Here we give calculated Poisson's ratio and mean nearest-neighbour distance for 11 crystals that contain arsenic. All values come from PET-OMat-S runs in UPET 0.3.1.

<table>
<tr><th>crystal</th><th>Poisson's ratio</th><th>mean nearest-neighbour distance (Å)</th></tr>
<tr><td>Al4Ga2SbAs5 (P3m1)</td><td>0.26</td><td>2.505</td></tr>
<tr><td>CsLuScAsC (P4_2mc)</td><td>0.31</td><td>2.634</td></tr>
<tr><td>FeAs4 (C2/c)</td><td>0.23</td><td>2.346</td></tr>
<tr><td>PtAs2 (Pa-3)</td><td>0.26</td><td>2.476</td></tr>
<tr><td>AlCdAsSe (R3m)</td><td>0.29</td><td>2.509</td></tr>
<tr><td>Zn2Sn2As3P (C2)</td><td>0.26</td><td>2.479</td></tr>
<tr><td>Li4NiPdAs4 (C2/m)</td><td>0.30</td><td>2.548</td></tr>
<tr><td>Li2MnCoAs2 (P-4m2)</td><td>0.26</td><td>2.490</td></tr>
<tr><td>Cu3AsSeS3 (R3m)</td><td>0.35</td><td>2.307</td></tr>
<tr><td>Ca3Ag3AsP2 (P-62c)</td><td>0.25</td><td>2.788</td></tr>
<tr><td>In6Sb5As (P-4m2)</td><td>0.30</td><td>2.831</td></tr>
</table>

Here the mean nearest-neighbour distance does not follow the Poisson's ratio in any obvious way. The largest mean nearest-neighbour distance in the table belongs to In6Sb5As (2.831 Å), the smallest to Cu3AsSeS3 (2.307 Å).